**Calculated formation energy, volume per atom and density of states near the Fermi level for crystals of 5 elements**

This table contains calculated values of formation energy, volume per atom and density of states near the Fermi level for 10 crystals of 5 elements. The calculations used PBEsol and were carried out in VASP. The calculations leave open whether every crystal here can be made. Several may exist only on paper.

```
crystal        structure  formation energy (eV/atom)  volume per atom (Å³)  DOS within 0.2 eV of the Fermi level (states/eV per atom)
CdAg2PbTeS3           Cm                      -0.178                  26.5                                                      0.250
Zn2Hg2Sb2BrCl       P3m1                      -0.206                  30.1                                                      0.188
K2HgSnTe2S2         Fmm2                      -0.514                  36.5                                                      0.118
Al4NiCuRhRu         Pmm2                      -0.675                  12.8                                                      0.457
K2Ga2TeSO2          Pmm2                      -1.120                  22.8                                                      0.156
HfTiNbRuN4          P2/m                      -1.124                  10.3                                                      0.742
LaInCu2Te2O2        P4mm                      -1.237                  19.1                                                      0.234
MgCuGeSnO6            R3                      -1.695                  10.5                                                      0.406
Sr2Ti2Bi2OF2      I4/mmm                      -2.196                  19.8                                                      0.392
LaScTiBiO6            R3                      -2.879                  12.5                                                      0.308
```

On the whole, density of states near the Fermi level decreases as volume per atom increases. Entries with a larger volume per atom mostly show a lower density of states near the Fermi level. CdAg2PbTeS3 and K2Ga2TeSO2 deviate from this tendency. CdAg2PbTeS3 has the larger volume per atom of the two (26.5 Å³ against 22.8 Å³), yet its density of states near the Fermi level is higher than that of K2Ga2TeSO2 (0.250 states/eV per atom against 0.156 states/eV per atom). HfTiNbRuN4 and MgCuGeSnO6 have nearly the same volume per atom (10.3 Å³ and 10.5 Å³) but clearly different densities of states near the Fermi level (0.742 states/eV per atom and 0.406 states/eV per atom).